Crystals of space group C2: volume per atom and formation energy

Using VASP at the PBEsol level, the volume per atom and formation energy were obtained for 8 crystals of space group C2. They are listed below. The mean atomic mass column is obtained from the formula, not from the calculations.

| crystal | mean atomic mass (u) | volume per atom (Å³) | formation energy (eV/atom) |
|---|---|---|---|
| Si6GeSnO16 | 25.66 | 15.332 | -2.5372 |
| B5As2P3 | 29.68 | 12.334 | -0.2680 |
| KInH2O2 | 31.32 | 13.775 | -1.0966 |
| TiMoN | 52.61 | 11.797 | -0.9819 |
| AlGa3Ru2 | 73.05 | 13.790 | -0.5061 |
| In5Sb2AsN2 | 92.06 | 24.039 | 0.0554 |
| FeNi2Pd2Pt | 96.86 | 12.966 | -0.0322 |
| Ag5Sn | 109.68 | 17.569 | -0.0360 |

The highest formation energy belongs to In5Sb2AsN2 (0.0554 eV/atom) and the lowest to Si6GeSnO16 (-2.5372 eV/atom). On the whole, the mean atomic mass is higher where the formation energy is higher. B5As2P3 and TiMoN go against this: B5As2P3 has the higher formation energy (-0.2680 eV/atom against -0.9819 eV/atom), yet its mean atomic mass is lower (29.68 u against 52.61 u).